**Crystals of space group F-43m: elastic constant C44 and lattice parameter a**

We calculated elastic constant C44 and lattice parameter a for 7 crystals of space group F-43m. All values come from EAM calculations carried out in LAMMPS.

| crystal | C44 (GPa) | a (Å) |
|---|---|---|
| TiAlPt4 | 40 | 7.32 |
| TiAlCuPt | 48 | 6.23 |
| TiPt4Mo | 60 | 7.28 |
| FePd2Pt | 65 | 6.04 |
| CoNi2Mo | 96 | 5.85 |
| TiNiWMo | 99 | 6.25 |
| FeNi2Pt | 115 | 5.70 |

There is a general tendency for a larger lattice parameter a to go with a lower elastic constant C44. A departure from this pattern is seen for TiNiWMo and FePd2Pt. Their lattice parameters a are 6.25 Å and 6.04 Å, so TiNiWMo has the larger lattice parameter a, but the elastic constants C44 are 99 GPa and 65 GPa, so the elastic constant C44 of TiNiWMo is higher.